For a first look at films with (10-10) faces, the table shows the electron affinity, surface energy, band gap and ionisation energy of 11 of them, as calculated with PBEsol in GPAW.

```
crystal         crystal structure    film  electron affinity (eV)  surface energy (J/m²)  band gap (eV)  ionisation energy (eV)
CrF3(10-10)                  R-3c   4.3 Å                   5.996                    0.6          1.038                   7.035
VAlC2(10-10)               P6_3mc   5.7 Å                   4.822                    1.7          0.401                   5.223
HgSe(10-10)                P3_121   9.8 Å                   4.619                    0.4          1.007                   5.626
GaInS3(10-10)                 R32   5.5 Å                   4.451                    0.2          1.944                   6.395
InAs(10-10)              wurtzite   7.4 Å                   4.109                    0.5          0.809                   4.918
Pb3SeS2(10-10)              P-3m1  14.6 Å                   4.102                    0.4          0.651                   4.753
GaAs(10-10)              wurtzite  13.9 Å                   4.075                    0.6          0.826                   4.902
GaSb(10-10)              wurtzite  14.9 Å                   4.066                    0.5          0.402                   4.468
Sc2GaN3(10-10)              P-3m1   8.1 Å                   3.514                    3.2          0.788                   4.302
KAgBr2(10-10)               P-3m1   3.7 Å                   2.986                    0.1          2.271                   5.258
RbZnBr3(10-10)           P6_3/mmc   6.4 Å                   2.241                    0.1          3.373                   5.613
```

As a general tendency, the ionisation energy is higher where the band gap is larger. Here is one case that does not fit: the band gap is 0.788 eV for Sc2GaN3(10-10) and 0.401 eV for VAlC2(10-10), while the ionisation energy is 4.302 eV for Sc2GaN3(10-10) and 5.223 eV for VAlC2(10-10), so Sc2GaN3(10-10) has the lower ionisation energy of the two.